Values of volume per atom and density in a set of crystals of space group Cm that contain antimony

The table lists the volume per atom and density of 16 crystals of space group Cm that contain antimony, calculated with PBEsol in VASP. Mean atomic masses follow directly from the formulas and are not calculation results.

```
crystal         volume per atom (Å³)  mean atomic mass (u)  density (g/cm³)
AlB4Sb2N3                      13.34                    36            4.430
Al3Ga3SbN5                     13.29                    40            5.018
Al5SbAs3P                      23.54                    51            3.615
Al2In3SbN4                     16.09                    58            5.946
Al4BSb3As2                     24.25                    63            4.340
AlB5Sb6                        19.62                    68            5.724
Al4GaInSb2As4                  25.60                    70            4.518
Al2GaSb3As4P2                  23.59                    71            4.990
Ga2In2SbP3                     24.63                    73            4.920
Ga4InSb2P3                     24.21                    73            5.007
AlIn3SbP3                      26.17                    73            4.649
Sc2Nb2Al3GaSb4                 19.31                    76            6.546
In4SbAsP2                      28.28                    90            5.270
SbAs3Te5Se                     27.42                   106            6.441
AgSnSb3                        24.34                   118            8.076
BiSb3Te4Se2                    30.53                   124            6.759
```

Al3Ga3SbN5 sits at the bottom of the volume per atom range with 13.29 Å³, and BiSb3Te4Se2 at the top with 30.53 Å³. The mean atomic mass is usually higher where the volume per atom is larger. Al4BSb3As2 runs against this trend: its volume per atom is larger than that of Sc2Nb2Al3GaSb4 (24.25 Å³ against 19.31 Å³), yet its mean atomic mass is lower (63 u against 76 u). A further departure occurs for Al4GaInSb2As4 and Ga4InSb2P3: although Al4GaInSb2As4 has a larger volume per atom (25.60 Å³ versus 24.21 Å³), its mean atomic mass (70 u) is lower than that of Ga4InSb2P3 (73 u). For the 3 crystals that contain nitrogen, the mean volume per atom comes to 14.24 Å³. The other crystals average 24.73 Å³. Al4BSb3As2 and AgSnSb3 nearly match in volume per atom (24.25 Å³, 24.34 Å³) but not in mean atomic mass (63 u, 118 u).